### Computed minimum direct gaps of crystals of two elements

Listed here are 10 crystals of two elements with their minimum direct gaps. These are calculated values, obtained with GLLB-SC in GPAW, not measurements. All structures were first relaxed with PBE. Only then were the listed properties calculated, with a different method. Unlike the other columns, the mean atomic mass was not calculated but simply taken from the formula.

\begin{tabular}{lrr}
\hline
crystal & minimum direct gap (eV) & mean atomic mass (u) \\
\hline
GaP (zinc blende) & 2.69 & 50 \\
CdSe (wurtzite) & 1.37 & 96 \\
Si3N4 (I-43d) & 6.98 & 20 \\
GeSe (R3m) & 0.85 & 76 \\
In2O3 (R3m) & 2.39 & 56 \\
LiO (P6\_3/mmc) & 4.21 & 11 \\
SrCl2 (fluorite) & 9.52 & 53 \\
Li3As (P6/mmm) & 2.46 & 24 \\
In2S3 (R-3c) & 1.46 & 65 \\
GeO2 (P4\_2/mnm) & 2.95 & 35 \\
\hline
\end{tabular}

Broadly, the mean atomic mass moves against the minimum direct gap: a larger minimum direct gap mostly goes with a lower mean atomic mass. SrCl2 and Li3As show an exception. The minimum direct gap is larger for SrCl2 (9.52 eV, against 2.46 eV for Li3As), yet the mean atomic mass of SrCl2 is higher: 53 u against 24 u. Of the crystals listed, SrCl2 has the largest minimum direct gap, at 9.52 eV, and GeSe has the smallest minimum direct gap, at 0.85 eV.